The data cover 17 crystals that contain silver. Their effective hole mass and minimum direct gap were computed in GPAW at the GLLB-SC level. Atomic positions and cells were relaxed beforehand with PBEsol. No calculation was needed for the mean atomic mass. The formula determines it.

```json
[
  {"crystal": "GaAgSe2 (I-42d)", "mean atomic mass (u)": 83.9, "hole mass (mₑ)": 0.213, "minimum direct gap (eV)": 1.0},
  {"crystal": "AgHS (Pmc2_1)", "mean atomic mass (u)": 47.0, "hole mass (mₑ)": 0.613, "minimum direct gap (eV)": 2.3},
  {"crystal": "AgGaS2 (I-42d)", "mean atomic mass (u)": 60.4, "hole mass (mₑ)": 0.487, "minimum direct gap (eV)": 2.2},
  {"crystal": "AgNO3 (R-3c)", "mean atomic mass (u)": 34.0, "hole mass (mₑ)": 2.371, "minimum direct gap (eV)": 3.3},
  {"crystal": "AgCNO (R3m)", "mean atomic mass (u)": 37.5, "hole mass (mₑ)": 1.156, "minimum direct gap (eV)": 3.7},
  {"crystal": "TaAgO3 (cubic perovskite)", "mean atomic mass (u)": 67.4, "hole mass (mₑ)": 1.493, "minimum direct gap (eV)": 4.4},
  {"crystal": "CsKAgBiBr6 (F-43m)", "mean atomic mass (u)": 96.8, "hole mass (mₑ)": 0.395, "minimum direct gap (eV)": 3.4},
  {"crystal": "NbVAg2O6 (Fm-3m)", "mean atomic mass (u)": 45.6, "hole mass (mₑ)": 1.824, "minimum direct gap (eV)": 1.5},
  {"crystal": "ScAgSe2 (P-3m1)", "mean atomic mass (u)": 77.7, "hole mass (mₑ)": 0.300, "minimum direct gap (eV)": 2.1},
  {"crystal": "Cs2YAgCl6 (Fm-3m)", "mean atomic mass (u)": 67.5, "hole mass (mₑ)": 0.890, "minimum direct gap (eV)": 7.0},
  {"crystal": "KAg2PS4 (I-42m)", "mean atomic mass (u)": 51.8, "hole mass (mₑ)": 0.608, "minimum direct gap (eV)": 3.0},
  {"crystal": "CuAgO (Cmcm)", "mean atomic mass (u)": 62.5, "hole mass (mₑ)": 1.034, "minimum direct gap (eV)": 1.7},
  {"crystal": "NaAgCl2 (P-3m1)", "mean atomic mass (u)": 50.4, "hole mass (mₑ)": 1.433, "minimum direct gap (eV)": 3.5},
  {"crystal": "AgBiS2 (R-3m)", "mean atomic mass (u)": 95.2, "hole mass (mₑ)": 0.293, "minimum direct gap (eV)": 2.0},
  {"crystal": "Cs2AgBiBr6 (Fm-3m)", "mean atomic mass (u)": 106.2, "hole mass (mₑ)": 0.396, "minimum direct gap (eV)": 3.4},
  {"crystal": "AgCl (rock salt)", "mean atomic mass (u)": 71.7, "hole mass (mₑ)": 0.694, "minimum direct gap (eV)": 4.4},
  {"crystal": "GaAgTe2 (I-42d)", "mean atomic mass (u)": 108.2, "hole mass (mₑ)": 0.140, "minimum direct gap (eV)": 0.8}
]
```

The effective hole mass ranges from 0.140 mₑ for GaAgTe2 to 2.371 mₑ for AgNO3. In most cases, the crystal with the higher mean atomic mass has the smaller effective hole mass. Some pairs break this pattern. TaAgO3 and AgHS form an exception. The mean atomic mass of TaAgO3 is 67.4 u, against 47.0 u for AgHS. The effective hole mass of TaAgO3 is 1.493 mₑ, which is larger than the 0.613 mₑ of AgHS. Among the crystals, 5 contain oxygen. Their mean effective hole mass is 1.576 mₑ, against 0.538 mₑ for the rest.